Minimum direct gaps across a set of crystals that contain titanium

These 8 crystals that contain titanium are listed with their minimum direct gaps, which we calculated with G0W0@PBE in VASP. We used structures already relaxed with PBE and did not relax them again. Unlike the other columns, the mean atomic mass is fixed by the formula rather than calculated.

```
crystal             minimum direct gap (eV)  mean atomic mass (u)
TiSi5C6 (P3m1)                          2.1                  21.7
HfTiPb2O6 (P4/mmm)                      2.8                  73.7
Ti2N2O (Cmc2_1)                         3.5                  27.9
ZrTiO4 (P-4m2)                          3.9                  33.8
Sr2HfTiO6 (P4/mmm)                      4.1                  49.8
HfTiPb2O6 (Imm2)                        4.2                  73.7
MgTiO3 (R3m)                            4.2                  24.0
TiO2 (P6_222)                           5.6                  26.6
```

Knowing the minimum direct gap here tells you little about the mean atomic mass.